Calculations with VASP 6.6.1 at the PBEsol level furnish the mean nearest-neighbour distance and work function of the 7 films with (001) faces that contain phosphorus collected in the following table.

```
crystal        crystal structure                    film  mean nearest-neighbour distance (Å)  work function (eV)
Ce2PTe(001)                    –  12 Å, P at the surface                               2.9305                 3.0
Y2Al3AsP(001)                  –  14 Å, P at the surface                               2.6595                 3.5
ScP(001)               rock salt                  15.8 Å                               2.6013                 4.5
InP(001)               rock salt                  16.4 Å                               2.6968                 4.7
Ni3B2P(001)                    –   9 Å, P at the surface                               2.0000                 4.8
GaAlP2(001)                 Pmmn                  14.4 Å                               2.4769                 4.9
AgP2(001)                 P2_1/c                   3.6 Å                               2.2344                 5.1
```

The work function is largest for AgP2(001), with 5.1 eV, and smallest for Ce2PTe(001), with 3.0 eV. On the whole, crystals with a larger mean nearest-neighbour distance have a smaller work function, though the tendency is not without exceptions. The tendency does not hold for InP(001) and Y2Al3AsP(001). Although the mean nearest-neighbour distance of InP(001) is larger (2.6968 Å as against 2.6595 Å), its work function of 4.7 eV is larger than the 3.5 eV of Y2Al3AsP(001).